Crystals that contain gold: Young's modulus, formation energy, bulk modulus and volume per atom

Below are the Young's modulus, formation energy, bulk modulus and volume per atom of 6 crystals that contain gold. All values come from SevenNet-0+D3(BJ) calculations run in SevenNet.

| crystal | structure | Young's modulus (GPa) | formation energy (eV/atom) | bulk modulus (GPa) | volume per atom (Å³) |
|---|---|---|---|---|---|
| LiTa2AuO6 | R3 | 75 | -2.2292 | 115.70 | 11.70 |
| LiAgAu2Cl8 | P-1 | 12 | -0.7110 | 15.01 | 23.04 |
| LiAgAu2Br8 | P-1 | 15 | -0.6366 | 18.45 | 26.19 |
| LiAgAu2I8 | P-1 | 13 | -0.5797 | 20.31 | 31.98 |
| AlAuSe2 | Pmn2_1 | 40 | -0.4781 | 34.43 | 23.51 |
| KNa4AuSb2 | R-3m | 16 | -0.4726 | 22.64 | 27.55 |

The bulk modulus and the Young's modulus mostly move together here. A crystal with a higher bulk modulus usually also has a higher Young's modulus. One exception is LiAgAu2I8 compared with LiAgAu2Br8: LiAgAu2I8 has the higher bulk modulus of the two (20.31 GPa against 18.45 GPa), yet its Young's modulus is lower (13 GPa against 15 GPa).